# Computed mean nearest-neighbour distance, density of states near the Fermi level, surface energy and work function across films that contain titanium

Here are 8 films that contain titanium with their mean nearest-neighbour distance, density of states near the Fermi level, surface energy and work function, all calculated with PBE in Quantum ESPRESSO.

| crystal | crystal structure | film | mean nearest-neighbour distance (Å) | DOS within 0.2 eV of the Fermi level (states/eV per atom) | surface energy (J/m²) | work function (eV) |
|---|---|---|---|---|---|---|
| Ti3CN2(100) | P2_1/m | 5.2 Å | 1.9332 | 0.571 | 2.916 | 3.8 |
| TiNbP2(100) | Imm2 | 5.0 Å | 2.4114 | 0.814 | 2.323 | 4.3 |
| Zr3Ti2N5(100) | C2/m | 14.2 Å | 2.1308 | 0.478 | 1.685 | 2.8 |
| TiMoC(11-20) | P3m1 | 6.0 Å | 2.0502 | 0.916 | 3.029 | 3.5 |
| Ti2BrN(11-20) | P-6m2 | 7.7 Å | 2.2009 | 0.829 | 0.403 | 3.6 |
| Ti2N(100) | rutile | 5.0 Å | 2.0206 | 1.529 | 2.631 | 3.4 |
| Ti4CN(100) | C2/m | 13.4 Å | 2.0716 | 0.696 | 1.961 | 3.8 |
| Ti2C(001) | Fd-3m | 6.5 Å | 2.0795 | 0.781 | 1.937 | 3.8 |

Crystals with a larger mean nearest-neighbour distance mostly have a lower surface energy, though not without exception. TiNbP2(100) and Zr3Ti2N5(100) go against this: TiNbP2(100) has the larger mean nearest-neighbour distance (2.4114 Å against 2.1308 Å), yet its surface energy is higher, 2.323 J/m² against 1.685 J/m². TiNbP2(100) has the largest mean nearest-neighbour distance in the table, 2.4114 Å, and Ti3CN2(100) the smallest, 1.9332 Å.